Band gaps of crystals of space group Imm2 from calculation

Using GPAW with r2SCAN, we calculated the band gaps of 8 crystals of space group Imm2, and the results are collected in the table. Structures used here were relaxed beforehand with PBE. Only the formula is needed for the mean atomic mass, so it is not a result of the calculations.

| crystal | mean atomic mass (u) | band gap (eV) |
|---|---|---|
| Nb2AsP | 72.9 | 0.00 |
| Cd6SiGeO2 | 80.7 | 0.00 |
| Ge9Sn | 77.2 | 0.00 |
| HfTaWC3 | 96.6 | 0.00 |
| SiGe5 | 65.2 | 0.51 |
| B5SbP4 | 30.0 | 0.64 |
| Al5SbP4 | 38.1 | 0.85 |
| Ga5SbP4 | 59.4 | 0.93 |

For B5SbP4 0.64 eV, Al5SbP4 0.85 eV, Ga5SbP4 0.93 eV, where one element moves down its group, the band gap goes up at every step. In general, a larger band gap goes with a lower mean atomic mass in this table. For Ga5SbP4 (band gap 0.93 eV, mean atomic mass 59.4 u) and B5SbP4 (band gap 0.64 eV, mean atomic mass 30.0 u), the tendency fails: the larger band gap belongs to Ga5SbP4, yet its mean atomic mass is higher. Mean band gap: 0.81 eV for the 3 crystals that contain antimony, 0.10 eV for the others.